# Calculated layer spacing and mean nearest-neighbour distance of sheets that contain tungsten

This table gives the layer spacing and mean nearest-neighbour distance of 11 sheets that contain tungsten. The values come from PET-MAD-S 1.6+D3(BJ) calculations run in UPET.

| crystal | form | layer spacing (Å) | mean nearest-neighbour distance (Å) |
|---|---|---|---|
| WMoO4 | 2 layers | 5.254 | 2.0114 |
| WS2 | turned 180°, S over a hollow | 6.123 | 2.4081 |
| W4SeS7 | 2 layers | 6.202 | 2.4160 |
| WMoTeS3 | 2 layers | 6.516 | 2.4498 |
| WSeS | 3 layers | 6.339 | 2.4502 |
| WMo3Se7S | 2 layers | 6.534 | 2.4942 |
| WMoTe2S2 | 2 layers | 6.644 | 2.5111 |
| WTeS | 4 layers | 6.617 | 2.5194 |
| WSe2 | turned 180°, Se over a hollow | 6.523 | 2.5290 |
| W2TeSe3 | 2 layers | 6.605 | 2.5575 |
| WAsBr | 3 layers | 6.669 | 2.5599 |

The layer spacing and the mean nearest-neighbour distance tend to rise together. Where the layer spacing is larger, the mean nearest-neighbour distance is mostly larger too. Against the trend, the mean nearest-neighbour distance of WMoTe2S2 is smaller than that of WSe2, at 2.5111 Å against 2.5290 Å. This holds although the layer spacing of WMoTe2S2 is larger, at 6.644 Å against 6.523 Å. The largest value of the mean nearest-neighbour distance is 2.5599 Å, for WAsBr. The smallest is 2.0114 Å, for WMoO4.